# Comparison of density and volume per atom across crystals that contain gallium

For 13 crystals that contain gallium, the density and volume per atom were calculated with MACE-MPA-0+D3(BJ), using MACE, and the results are collected in the following table. The column of mean atomic masses was derived from the formulas, not from the calculations.

```
crystal      structure  density (g/cm³)  volume per atom (Å³)  mean atomic mass (u)
Al4Ga2As3P3         Pm              3.6                21.442                 47.09
Al2GaSbAs2          Cm              4.5                24.561                 65.88
GaInSeS         P6_3mc              4.7                26.082                 73.89
ScAl2Ga3N6        P31m              4.7                11.463                 32.68
Sc5GaN6         P4/mmm              4.8                10.987                 31.55
GaIn3AsP3         Ima2              4.8                25.072                 72.75
Ga3InB4O12         R32              4.8                 9.607                 27.96
Ga7InSe8          P3m1              5.1                25.298                 77.17
ScAlGa2O6           R3              5.2                 9.896                 30.74
AlGaIn3Sb5         R3m              5.4                32.285                105.00
Ga6AsN5           P31m              6.0                12.971                 46.94
LaGaIn2O6           R3              6.9                12.824                 53.43
LaGaO3            Imma              7.2                11.904                 51.33
```

If the crystals are compared pairwise, the one with the higher mean atomic mass mostly also has the larger volume per atom. If LaGaIn2O6 is compared with Al4Ga2As3P3, the tendency is seen to be reversed. The mean atomic mass of LaGaIn2O6 (53.43 u) is higher than that of Al4Ga2As3P3 (47.09 u), whereas its volume per atom (12.824 Å³) is smaller than that of Al4Ga2As3P3 (21.442 Å³). The 4 crystals that contain oxygen have a mean volume per atom of 11.058 Å³, whereas the mean for the others is 21.129 Å³. Calculations of this kind do not show whether all of these crystals can be made, and some of them exist only on paper.